Calculations with UPET at the PET-OMat-S+D3(BJ) level yielded the distance to the site's neighbours and change in volume per atom reported below for 12 mercury-doped crystals.

| crystal | crystal structure | defect | mean distance to neighbours (Å) | change in volume (%) |
|---|---|---|---|---|
| AlCuO2 | P6_3/mmc | Hg-doped, cell of 32 atoms | 2.19 | 6.7 |
| AlBP2 | R3m | Hg-doped, cell of 28 atoms | 2.51 | 4.7 |
| LiTaO3 | R3c | Hg-doped, cell of 40 atoms | 2.45 | 3.5 |
| Al3GaO6 | R3 | Hg-doped, cell of 40 atoms | 2.32 | 3.2 |
| GaAlN2 | C222 | Hg-doped, −1.5% biaxial strain in the (110) plane, cell of 32 atoms | 2.21 | 2.3 |
| SrLi3GaTe4 | P-43m | Hg-doped, cell of 36 atoms | 2.85 | 2.0 |
| Na3AgO | Pm-3m | Hg-doped, cell of 35 atoms | 3.32 | 0.7 |
| MgS | P6_3mc | Hg-doped, cell of 48 atoms | 2.56 | 0.6 |
| MgCd2S3 | P6_3mc | Hg-doped, cell of 36 atoms | 2.56 | 0.2 |
| ZnCdTe2 | P-4m2 | Hg-doped, cell of 32 atoms | 2.82 | 0.1 |
| GaIn3Se3S | P3m1 | Hg-doped, −1.6% biaxial strain in the (0001) plane, cell of 32 atoms | 2.70 | −0.3 |
| Ga3InSe4 | P2_1/m | Hg-doped, cell of 32 atoms | 2.65 | −0.6 |

The largest distance to the site's neighbours in the table is found for Hg-doped Na3AgO, at 3.32 Å, and the smallest for Hg-doped AlCuO2, at 2.19 Å. A smaller distance to the site's neighbours is mostly found in crystals whose change in volume per atom is larger. This trend does not hold for every pair, however. Of Hg-doped Na3AgO and Hg-doped Ga3InSe4, Hg-doped Na3AgO has the larger change in volume per atom (0.7 % against −0.6 %), yet its distance to the site's neighbours (3.32 Å) is larger than that of Hg-doped Ga3InSe4 (2.65 Å).